### A comparison of crystals of space group Pm-3m that contain fluorine by volume per atom and density

I used UPET with PET-OMAD-S to calculate the volume per atom and density for 9 crystals of space group Pm-3m that contain fluorine. The table gives the values I obtained. I added the mean atomic mass for comparison. It is taken from the formula and is not an output of the calculations.

```
crystal  volume per atom (Å³)  mean atomic mass (u)  density (g/cm³)
Li4ClF3                10.581                 15.03            2.358
Na4BrF3                17.192                 28.61            2.763
Rb4Cl3F                32.587                 58.40            2.976
Rb4IF3                 32.424                 65.72            3.366
Rb4ClF3                26.429                 54.29            3.411
Rb4BrF3                28.548                 59.85            3.481
Cs4Cl3F                38.143                 82.12            3.575
Ba3PbF8                18.894                 64.26            5.648
HgPb3F8                16.269                 81.18            8.286
```

Of all the crystals in the table, HgPb3F8 has the highest density (8.286 g/cm³) and Li4ClF3 the lowest (2.358 g/cm³). As far as I can see, the density tends to be higher where the mean atomic mass is higher, with some exceptions. I noticed at least one case that does not fit. With 65.72 u, the mean atomic mass of Rb4IF3 is higher than the 59.85 u of Rb4BrF3, but the density of Rb4IF3 is lower, at 3.366 g/cm³ against 3.481 g/cm³. I found that Rb4IF3 is the less dense crystal even though its atoms are heavier than those of Rb4BrF3. This is because each atom in Rb4IF3 takes up 32.424 Å³, while in Rb4BrF3 it takes up 28.548 Å³. As density is mean atomic mass over volume per atom, the extra room is the reason.